# Calculated values of density and lattice parameter a for crystals of space group Pmn2_1 that contain germanium

For 13 crystals of space group Pmn2_1 that contain germanium, the density and lattice parameter a were calculated with CHGNet 0.3.0 using the chgnet package, and the results are given in the table. The column of mean atomic masses is given by the formula of each crystal rather than by the calculations.

```
crystal   density (g/cm³)  mean atomic mass (u)   a (Å)
HfGeO4              7.785                 52.52  3.0836
Pt2SiGe            12.281                122.72  3.7496
CoNiSiGe            7.141                 54.59  3.3961
ZrGeO4              5.484                 37.98  3.1050
SiGeO4              5.132                 27.45  2.8079
TiGeO4              4.995                 30.75  2.9336
GeSn2C              6.104                 80.52  3.7568
NiRuGe2             8.744                 76.26  3.2800
NiPdSiGe            7.667                 66.46  3.4944
CoNiGe2             8.118                 65.72  3.5382
GeSnO4              6.337                 42.56  3.0843
PtIrSiGe           12.895                122.00  3.7012
NiPtSiGe           10.085                 88.62  3.5659
```

In most cases, the lattice parameter a is larger where the mean atomic mass is higher. The tendency does not hold for HfGeO4 and ZrGeO4. With a mean atomic mass of 52.52 u, HfGeO4 exceeds ZrGeO4 (37.98 u), but its lattice parameter a, 3.0836 Å, is smaller than that of ZrGeO4, 3.1050 Å. For the remaining crystals the mean lattice parameter a is 3.5603 Å, whereas for the 5 crystals that contain oxygen it is 3.0029 Å.